# Worked example: minimum optical phonon frequency and Debye temperature for crystals of space group Amm2

This exercise uses calculated data for 19 crystals of space group Amm2. The table gives minimum optical phonon frequency and Debye temperature, obtained with PET-OMat-S in UPET 0.3.1.

```
crystal,min. optical phonon at Γ (cm⁻¹),elastic Debye temperature (K)
Ta2V3CN4,117,733
Co3Pd2RuSi3,101,434
Ti3Ta2VN6,121,615
Ga3InSb2As2,34,250
Nb2CrWN4,116,655
TaReMoP3,74,457
ZrCo2WO8,76,302
Fe2CoNiPd2,117,394
Pd2Pt3RuSi3,64,313
IrRu5WMo,99,429
ZrTiNiSi3,115,463
MgZnCd2O4,60,331
Mg7PbTe2Se6,24,171
MgCo3O4,62,365
Al3NiCuPt,76,349
Cu3Ag3Sn2,48,185
MnZn3Te3Se,35,202
Ti3Mn3InP,95,392
GaIn3P4,50,308
```

Look at the column for the Debye temperature. Its largest entry, 733 K, is that of Ta2V3CN4. Its smallest entry, 171 K, is that of Mg7PbTe2Se6. The minimum optical phonon frequency and the Debye temperature go roughly hand in hand here. A higher minimum optical phonon frequency generally comes with a higher Debye temperature. An exception to the trend: ZrCo2WO8 has a higher minimum optical phonon frequency than MgCo3O4 (76 cm⁻¹ against 62 cm⁻¹), but a lower Debye temperature (302 K against 365 K).